# Calculated maximum atomic spin moment and gap between filled and empty levels, point defects in crystals that contain barium

Below are maximum atomic spin moment and gap between filled and empty levels for 7 point defects in crystals that contain barium. All numbers come from our own HISS calculations in the unnamed plane-wave code. The structures come from an earlier relaxation with r2SCAN, a different method from the one used here.

<table>
<tr><th>crystal</th><th>crystal structure</th><th>defect</th><th>max. spin moment of an atom (μB)</th><th>gap between filled and empty levels (eV)</th></tr>
<tr><td>Ba4Zr3O10</td><td>I4/mmm</td><td>Cs-doped, cell of 34 atoms</td><td>0.5</td><td>0.000</td></tr>
<tr><td>Ba3ZnN2O</td><td>P4/mmm</td><td>Si-doped, cell of 28 atoms</td><td>0.2</td><td>0.000</td></tr>
<tr><td>BaGeB2O6</td><td>R-3</td><td>Al-doped, cell of 70 atoms</td><td>0.1</td><td>0.492</td></tr>
<tr><td>Ba2ZrO4</td><td>I4/mmm</td><td>Sc-doped, cell of 35 atoms</td><td>0.4</td><td>0.953</td></tr>
<tr><td>Ba3MgTaNbO9</td><td>P3m1</td><td>Nb interstitial, cell of 31 atoms</td><td>1.4</td><td>1.533</td></tr>
<tr><td>BaY2O4</td><td>spinel</td><td>Ba vacancy, cell of 27 atoms</td><td>0.5</td><td>1.710</td></tr>
<tr><td>Ba2LaRuO6</td><td>R-3</td><td>N-doped, cell of 30 atoms</td><td>2.0</td><td>2.518</td></tr>
</table>

We see a general tendency for a larger gap between filled and empty levels to go with a larger maximum atomic spin moment. Compare Al-doped BaGeB2O6 with Cs-doped Ba4Zr3O10: the gap between filled and empty levels of Al-doped BaGeB2O6 is larger (0.492 eV against 0.000 eV), and still its maximum atomic spin moment is smaller, at 0.1 μB against 0.5 μB.